Below are 9 crystals that contain chromium. For each, the table gives density of states near the Fermi level and minimum optical phonon frequency, calculated with PBEsol in VASP.

\begin{tabular}{lrrr}
\hline
crystal & structure & DOS within 0.2 eV of the Fermi level (states/eV per atom) & min. optical phonon at Γ (cm⁻¹) \\
\hline
Cr3Ga & Pm-3n & 0.665 & 146.2 \\
CrIr3 & Cu3Au type & 0.711 & 125.7 \\
TiCr3N4 & Pm-3m & 0.752 & 151.9 \\
TiCrH & Amm2 & 0.769 & 178.5 \\
CrTe & NiAs type & 0.728 & 126.4 \\
CrSb & NiAs type & 0.583 & 141.8 \\
Cr2AsP & Pmn2\_1 & 0.920 & 159.8 \\
CrAgTeSe & R3m & 0.436 & 48.5 \\
CrC2 & P6\_222 & 0.506 & -474.5 \\
\hline
\end{tabular}

At the top of the range is Cr2AsP, with the highest density of states near the Fermi level: 0.920 states/eV per atom. At the bottom is CrAgTeSe, with 0.436 states/eV per atom. As a rule, a higher minimum optical phonon frequency goes with a higher density of states near the Fermi level. Some crystals may not follow it. Cr3Ga goes against this. Its minimum optical phonon frequency is higher than that of CrTe, 146.2 cm⁻¹ against 126.4 cm⁻¹. Yet its density of states near the Fermi level is lower: 0.665 states/eV per atom against 0.728 states/eV per atom.

Look at the signs in this table. A negative frequency here stands for an imaginary one. Imaginary frequencies mean the structure is not stable in this form.